Computed values for crystals of space group R-3: mean nearest-neighbour distance, density, formation energy and band gap

For 11 crystals of space group R-3, the mean nearest-neighbour distance, density, formation energy and band gap were calculated with r2SCAN+D3(BJ), using VASP 6.6.1, and are collected in the table below.

| crystal | mean nearest-neighbour distance (Å) | density (g/cm³) | formation energy (eV/atom) | band gap (eV) |
|---|---|---|---|---|
| VSn2Se6 | 2.55 | 5.82 | −0.49 | 0.0 |
| Ni2PtSe6 | 2.40 | 7.74 | −0.37 | 0.0 |
| CrGeTe3 | 2.58 | 5.99 | −0.32 | 0.5 |
| SiSbTe3 | 2.59 | 5.47 | −0.13 | 0.7 |
| InGeTe3 | 2.63 | 5.95 | −0.27 | 0.9 |
| SiSbS3 | 2.26 | 3.52 | −0.50 | 1.1 |
| SbI3 | 3.00 | 5.01 | −0.65 | 2.3 |
| ScCl3 | 2.49 | 2.46 | −2.48 | 4.1 |
| MgGeO3 | 1.89 | 5.02 | −2.45 | 4.9 |
| AlCl3 | 2.32 | 2.53 | −1.83 | 6.1 |
| Al2O3 | 1.84 | 3.84 | −3.33 | 7.0 |

As a tendency, a higher formation energy goes with a larger mean nearest-neighbour distance. A few crystals may depart from it. Compare Ni2PtSe6 with SbI3: the formation energy is higher for Ni2PtSe6 (−0.37 eV/atom) than for SbI3 (−0.65 eV/atom), while the mean nearest-neighbour distance of Ni2PtSe6 (2.40 Å) is smaller than that of SbI3 (3.00 Å). This is an exception to the tendency.

SiSbS3 and ScCl3 also go against the tendency. The formation energy of SiSbS3 is higher, −0.50 eV/atom compared with −2.48 eV/atom, but its mean nearest-neighbour distance is smaller, with 2.26 Å against 2.49 Å for ScCl3. No crystal in the table has a mean nearest-neighbour distance above that of SbI3, which is 3.00 Å, and none has one below that of Al2O3, which is 1.84 Å. ScCl3 and MgGeO3 have nearly the same formation energy (−2.48 eV/atom and −2.45 eV/atom), but clearly different values of mean nearest-neighbour distance: 2.49 Å and 1.89 Å.